We calculated the density and volume per atom of 10 crystals that contain phosphorus with CHGNet 0.3.0, using the chgnet package, and the results are listed below. We list the mean atomic mass for reference. It is obtained from the formula alone.

<table>
<tr><th>crystal</th><th>density (g/cm³)</th><th>volume per atom (Å³)</th><th>mean atomic mass (u)</th></tr>
<tr><td>B6P (R-3m)</td><td>2.59</td><td>8.8</td><td>13.7</td></tr>
<tr><td>CrCoP (Pnma)</td><td>6.99</td><td>11.2</td><td>47.3</td></tr>
<tr><td>Al3PN2 (Cmc2_1)</td><td>2.91</td><td>13.3</td><td>23.3</td></tr>
<tr><td>GaB2P3 (Cmc2_1)</td><td>3.55</td><td>14.4</td><td>30.7</td></tr>
<tr><td>AlIn2P3 (P-3m1)</td><td>4.86</td><td>19.9</td><td>58.3</td></tr>
<tr><td>Al2GaP3 (Cm)</td><td>2.87</td><td>20.9</td><td>36.1</td></tr>
<tr><td>NaLaZn2Cd2P4 (Pm)</td><td>4.87</td><td>21.8</td><td>64.1</td></tr>
<tr><td>AlGaIn2P4 (P-42m)</td><td>4.06</td><td>23.0</td><td>56.3</td></tr>
<tr><td>AlGa2SbP2 (Imm2)</td><td>4.17</td><td>23.2</td><td>58.4</td></tr>
<tr><td>AlGaSbP (P3m1)</td><td>4.22</td><td>24.5</td><td>62.4</td></tr>
</table>

If you compare pairs of crystals, the one with the higher density mostly also has the higher mean atomic mass. The tendency does not hold for CrCoP and AlGa2SbP2. The density of CrCoP is 6.99 g/cm³ and that of AlGa2SbP2 is 4.17 g/cm³, but the mean atomic mass of CrCoP (47.3 u) is lower than that of AlGa2SbP2 (58.4 u). The heavier atoms of AlGa2SbP2 would by themselves make it denser than CrCoP. It is less dense all the same, because each atom takes up more room, 23.2 Å³ compared with 11.2 Å³. CrCoP comes out on top in density, at 6.99 g/cm³, while B6P sits at the bottom with 2.59 g/cm³.